**Calculated density, Drude plasma energy and mean nearest-neighbour distance of crystals of space group Imm2**

Below are 13 crystals of space group Imm2. The density, Drude plasma energy and mean nearest-neighbour distance in the table come from PBEsol calculations run in VASP. The mean atomic mass column needs no calculation, since it is fixed by the formula.

| crystal | mean atomic mass (u) | density (g/cm³) | Drude plasma energy (eV) | mean nearest-neighbour distance (Å) |
|---|---|---|---|---|
| ZnTl3 | 170 | 10.9 | 6.92 | 2.9220 |
| Ir3Ru | 169 | 20.2 | 8.07 | 2.6773 |
| InAgBi | 144 | 10.0 | 7.43 | 3.0804 |
| PdRu3 | 102 | 12.5 | 5.90 | 2.6229 |
| TiNbMo2 | 83 | 8.7 | 6.15 | 2.6919 |
| Zn3Cd | 77 | 7.9 | 8.77 | 2.7146 |
| Zn3Ag | 76 | 8.6 | 8.81 | 2.6945 |
| TaNbMoC3 | 68 | 10.5 | 5.76 | 2.1926 |
| Fe3Ru | 67 | 10.3 | 6.58 | 2.4288 |
| Ti3In | 65 | 6.1 | 1.96 | 2.8903 |
| Ti2RuMoN2 | 53 | 7.8 | 3.08 | 2.0626 |
| Ti2NbMoN2 | 52 | 6.9 | 2.92 | 2.0340 |
| ZrTiVN3 | 39 | 6.5 | 5.41 | 2.0931 |

There is a tendency for the mean atomic mass to be higher where the Drude plasma energy is higher. The trend breaks for Zn3Ag and ZnTl3. Although Zn3Ag has the higher Drude plasma energy of the two (8.81 eV and 6.92 eV), its mean atomic mass is lower, at 76 u against 170 u.